For 9 crystals of space group Cm that contain tin we calculated the volume per atom and density with SevenNet-0, using SevenNet. The results are collected in the table below. Do not count the mean atomic mass among the computed results. It is fixed by the formula.

| crystal | mean atomic mass (u) | volume per atom (Å³) | density (g/cm³) |
|---|---|---|---|
| GeSnSb4Se8 | 93.6 | 29.44 | 5.28 |
| Si4Ge6SnPb | 72.8 | 24.89 | 4.86 |
| In2SiSnO7 | 44.4 | 13.86 | 5.32 |
| GeSnSb4Te8 | 121.4 | 35.56 | 5.67 |
| GeSnSb4S8 | 66.8 | 27.37 | 4.05 |
| MgGe2SnN4 | 43.0 | 14.04 | 5.09 |
| Si5Ge3SnC3 | 42.8 | 15.76 | 4.50 |
| CaCuAuSn2 | 107.6 | 23.51 | 7.60 |
| GeSn4Pb7 | 166.5 | 39.94 | 6.92 |

The highest density in the table belongs to CaCuAuSn2, and the lowest density belongs to GeSnSb4S8. The table shows a positive tendency between density and mean atomic mass. A higher density mostly comes with a higher mean atomic mass. A counterexample: In2SiSnO7 (density 5.32 g/cm³, mean atomic mass 44.4 u) and Si4Ge6SnPb (density 4.86 g/cm³, mean atomic mass 72.8 u). The density of In2SiSnO7 is higher, yet its mean atomic mass is lower. Si4Ge6SnPb has heavier atoms than In2SiSnO7, yet it is less dense. This follows from the volume per atom, 24.89 Å³ for Si4Ge6SnPb against 13.86 Å³ for In2SiSnO7, because density is mean atomic mass divided by volume per atom.